Table of lattice parameter a and Young's modulus for crystals of space group Fm-3m

This report covers 9 crystals of space group Fm-3m. Their lattice parameter a and Young's modulus were obtained from rigid-ion Morse calculations carried out with LAMMPS.

```
crystal    a (Å)  Young's modulus (GPa)
Sr6GeO8    10.06                    114
BaCaTi2O6   7.86                    241
SrCaTi2O6   7.77                    253
Sr2ZrTiO6   8.07                    234
Ba2ZrSnO6   8.32                    242
Sr2SiGeO6   7.57                    243
BaSrGe2O6   7.75                    260
Ca6GeO8     9.42                    168
Ba6GeO8    10.67                     90
```

The largest lattice parameter a belongs to Ba6GeO8 (10.67 Å), the smallest lattice parameter a to Sr2SiGeO6 (7.57 Å). There is a tendency in the table: a higher Young's modulus mostly comes with a smaller lattice parameter a. An example that breaks the trend is SrCaTi2O6, which has a higher Young's modulus than Sr2SiGeO6 (253 GPa and 243 GPa) but a lattice parameter a that is larger (7.77 Å and 7.57 Å).